# Films with (001) faces that contain phosphorus compared by ionisation energy and electron affinity

For 6 films with (001) faces that contain phosphorus, the following table gives the ionisation energy and electron affinity as calculated with PBE in Quantum ESPRESSO 7.5.

```
crystal         crystal structure                    film  ionisation energy (eV)  electron affinity (eV)
ZnP2O6(001)                  C2/c                   4.7 Å                    8.25                     5.5
Cd2P3Cl(001)                 C2/c                  11.3 Å                    5.15                     5.0
RuP4(001)                     P-1                  11.7 Å                    4.97                     4.7
Sc5PN4(001)                  I4/m                   4.8 Å                    4.24                     3.7
Li2InCuP2(001)                  –  7 Å, Li at the surface                    3.43                     2.8
Na2InCuP2(001)                  –  7 Å, Na at the surface                    2.27                     2.1
```

The order by electron affinity repeats the order by ionisation energy exactly, with no crystal out of place. Of all the crystals in the table, ZnP2O6(001) has the largest electron affinity at 5.5 eV, while Na2InCuP2(001) has the smallest electron affinity at 2.1 eV.